Calculated density of states near the Fermi level and work function for films with (100) faces that contain germanium

We start from a table of 11 films with (100) faces that contain germanium. The columns give the density of states near the Fermi level and work function, which were obtained from PBE calculations run in SIESTA. Keep in mind that the geometries come from an earlier relaxation with PBEsol.

| crystal | crystal structure | film | DOS within 0.2 eV of the Fermi level (states/eV per atom) | work function (eV) |
|---|---|---|---|---|
| NiPdSiGe(100) | Pmn2_1 | 5.2 Å | 0.431 | 4.28 |
| PdPtSiGe(100) | Pmn2_1 | 7.1 Å | 0.388 | 4.55 |
| CoPdSiGe(100) | P2_1 | 9.4 Å | 0.483 | 4.46 |
| WSiGe(100) | I4mm | 8.1 Å | 0.538 | 4.64 |
| Ni2SiGe(100) | P2_1 | 13.8 Å | 0.408 | 4.44 |
| TiSiGe(100) | Fdd2 | 6.1 Å | 0.728 | 3.82 |
| Pt4SiGe(100) | C2/m | 10.0 Å | 0.287 | 4.78 |
| TaMoSi2Ge2(100) | C2/m | 4.1 Å | 0.789 | 4.33 |
| PdPtGe2(100) | Pmn2_1 | 7.3 Å | 0.428 | 4.48 |
| GeC3(100) | Imm2 | 5.7 Å | 0.184 | 4.99 |
| ZrTiSi3Ge(100) | C2 | 6.5 Å | 0.585 | 3.82 |

Here the two properties run against each other: where the work function is larger, the density of states near the Fermi level is usually lower. A departure from this is found for WSiGe(100) and Ni2SiGe(100). Although the work function of WSiGe(100) is larger (4.64 eV versus 4.44 eV), its density of states near the Fermi level is higher (0.538 states/eV per atom versus 0.408 states/eV per atom). Of all the crystals listed, TaMoSi2Ge2(100) has the highest density of states near the Fermi level, 0.789 states/eV per atom, while GeC3(100) has the lowest, 0.184 states/eV per atom.